Crystals that contain selenium and their computed density of states near the Fermi level and net spin moment per atom

This table covers 7 crystals that contain selenium. The columns give density of states near the Fermi level and net spin moment per atom, calculated with r2SCAN using VASP. These calculations start from structures already relaxed with rev-vdW-DF2. The mean atomic mass is not a result of the calculations. It follows from the formula.

| crystal | structure | DOS within 0.2 eV of the Fermi level (states/eV per atom) | mean atomic mass (u) | net moment per atom (μB) |
|---|---|---|---|---|
| ZrVSe2S2 | P-3m1 | 0.299 | 61 | 0.18 |
| NbVSe2S2 | P-3m1 | 0.539 | 61 | 0.20 |
| NbFeSe4 | P2/m | 0.549 | 77 | 0.35 |
| Fe2TeSe | P4mm | 0.637 | 80 | 1.22 |
| Cr2PtTe4Se2 | P3m1 | 0.365 | 107 | 0.59 |
| ReWTeSe3 | P3m1 | 0.332 | 122 | 0.15 |
| Re2Te3Se | P3m1 | 0.459 | 139 | 0.30 |

Of all entries, Fe2TeSe has the largest net spin moment per atom (1.22 μB). ReWTeSe3 has the smallest (0.15 μB). Sorting by the density of states near the Fermi level roughly sorts the crystals by the net spin moment per atom as well, in the same direction. The tendency does not hold for NbVSe2S2 and Cr2PtTe4Se2. NbVSe2S2 has a higher density of states near the Fermi level (0.539 states/eV per atom vs. 0.365 states/eV per atom). Its net spin moment per atom is nonetheless smaller (0.20 μB vs. 0.59 μB).